# Crystals of the CsCl type, lattice parameter a and linear thermal expansion coefficient at 300 K

For 11 crystals of the CsCl type, we calculated the lattice parameter a and linear thermal expansion coefficient at 300 K with PET-OMAD-S, using UPET 0.3.1. The results are collected in the following table.

```
crystal  a (Å)  linear thermal expansion at 300 K (×10⁻⁶/K)
ScCd      3.48                                        13.97
CsBr      4.24                                        52.04
CsI       4.50                                        43.52
RbCl      3.89                                        52.77
ZnAu      3.13                                        22.94
HfRu      3.21                                         6.73
CaTl      3.83                                        21.20
CsCl      4.06                                        51.70
TaW       3.21                                         6.79
ScZn      3.30                                        13.28
TaV       3.13                                         8.55
```

On the whole, a larger linear thermal expansion coefficient at 300 K tends to come with a larger lattice parameter a. An exception: RbCl has a linear thermal expansion coefficient at 300 K of 52.77 ×10⁻⁶/K and CsI one of 43.52 ×10⁻⁶/K, so the linear thermal expansion coefficient at 300 K of RbCl is larger. Even so, the lattice parameter a of RbCl (3.89 Å) is smaller than that of CsI (4.50 Å). The series CsCl 51.70 ×10⁻⁶/K, CsBr 52.04 ×10⁻⁶/K, CsI 43.52 ×10⁻⁶/K shows no steady trend in the linear thermal expansion coefficient at 300 K as the element moves down the group.